### Crystals that contain lead: maximum atomic spin moment and volume per atom

Listed below are the maximum atomic spin moment and volume per atom of 15 crystals that contain lead, as calculated in VASP 6.6.1 with PBE+U. Unlike the other columns, the mean atomic mass is not calculated but is determined by the formula alone.

```
crystal     structure  max. spin moment of an atom (μB)  volume per atom (Å³)  mean atomic mass (u)
Eu2Ir3Pb5      Cmc2_1                              6.74                  24.7                191.66
SrLiEuPb3        Fmmm                              6.76                  31.6                144.69
Eu2Zn5Pb         Cmcm                              6.76                  23.1                104.75
NiRhPb3O6        R-3c                              1.75                  14.5                 79.93
TaCrPb2O6       Fm-3m                              2.87                  13.0                 74.33
NiMoPb2O6        I4/m                              1.80                  12.8                 66.50
Fe3Pb2O5         P2/m                              3.71                  15.0                 66.19
VNiPb2O6         C2/m                              1.78                  12.2                 62.00
V2Pb2O6F           P1                              1.03                  13.9                 57.39
CrCuPbO4         C2/m                              2.93                  14.1                 55.25
LaV2PbO6         Cmmm                              1.47                  12.4                 54.40
CoGe2PbO7        Cmcm                              3.11                  14.7                 47.58
Cr2AgPbF9        C2/c                              2.92                  14.1                 45.39
SrV6Pb2O18        R3m                              0.00                  13.9                 40.58
V2PbP4O14         P-1                              1.91                  13.1                 31.28
```

In most cases, a larger maximum atomic spin moment is accompanied by a larger volume per atom. The tendency does not hold for TaCrPb2O6 and NiRhPb3O6. The maximum atomic spin moment is 2.87 μB for TaCrPb2O6 and 1.75 μB for NiRhPb3O6, but the volume per atom of TaCrPb2O6, 13.0 Å³, is smaller than the 14.5 Å³ of NiRhPb3O6.